## A comparison of crystals of space group P31m by volume per atom, shear modulus and bulk modulus

I used the unnamed code with r2SCAN to calculate the volume per atom, shear modulus and bulk modulus for 16 crystals of space group P31m. The table gives the values I obtained.

```
crystal	volume per atom (Å³)	shear modulus (GPa)	bulk modulus (GPa)
Al6AsN5	11.903	104.48	174
AlGa3In2N6	12.494	90.91	176
Ga6PN5	12.608	97.82	168
AlGa2In3N6	13.268	76.79	163
ScAl2In3N6	13.534	69.26	162
AlIn5N6	14.580	65.81	151
GaIn5N6	14.801	63.43	148
SiSn5C6	14.937	106.05	150
Si6Ge5Sn	22.214	58.23	80
Al5GaAs6	22.870	44.18	75
AlGa2In3As3P3	24.239	37.87	69
GaIn5P6	24.755	36.75	71
Al6Sb3AsP2	25.161	38.26	67
Al3In3SbAs3P2	25.635	35.04	66
SiGe6Sn5	27.317	38.81	58
GaIn5As6	27.447	30.63	60
```

I found the largest volume per atom for GaIn5As6, at 27.447 Å³, while the smallest belongs to Al6AsN5, at 11.903 Å³. When I compared the bulk modulus with the volume per atom, a higher bulk modulus was most of the time linked to a smaller volume per atom. I noticed at least one case that does not fit. With 176 GPa, the bulk modulus of AlGa3In2N6 is higher than the 174 GPa of Al6AsN5, but the volume per atom of AlGa3In2N6 is larger, at 12.494 Å³ against 11.903 Å³. The volume per atom increases steadily through the series GaIn5N6 14.801 Å³, GaIn5P6 24.755 Å³, GaIn5As6 27.447 Å³, in which one element is swapped for the next heavier one in the same group.